Young's modulus, elastic constant C13, elastic constant C11 and minimum optical phonon frequency of crystals of space group P-6m2

Here you find 9 crystals of space group P-6m2, each with its Young's modulus, elastic constant C13, elastic constant C11 and minimum optical phonon frequency. These numbers come from PET-OMat-S calculations run in UPET 0.3.1.

```
crystal    Young's modulus (GPa)  C13 (GPa)  C11 (GPa)  min. optical phonon at Γ (cm⁻¹)
CsBa2PCl2                     28      11.50      38.93                            28.26
Lu2NiSi3                     117      66.31     170.66                            90.83
Ni6AuHg                      120     125.62     222.08                            64.98
TiZnIn2N4                    132      72.75     230.89                            74.20
Cr4AlSnC2                    176      94.96     247.38                            74.73
Co2NiCu                      199     104.26     308.11                            87.94
Mn2Fe9Co                     307      61.67     363.42                            48.67
Ir3Ru3W2                     451     180.73     552.73                           103.46
NbCr4MoC6                    562     199.56     581.11                           111.44
```

- Crystals with a higher elastic constant C13 mostly have a higher minimum optical phonon frequency as well.
- This does not hold for Ni6AuHg and Lu2NiSi3. The elastic constant C13 of Ni6AuHg is higher (125.62 GPa against 66.31 GPa), but its minimum optical phonon frequency of 64.98 cm⁻¹ is lower than the 90.83 cm⁻¹ of Lu2NiSi3.
- Of all crystals here, CsBa2PCl2 comes out with the lowest minimum optical phonon frequency, 28.26 cm⁻¹. At the other end is NbCr4MoC6, with 111.44 cm⁻¹.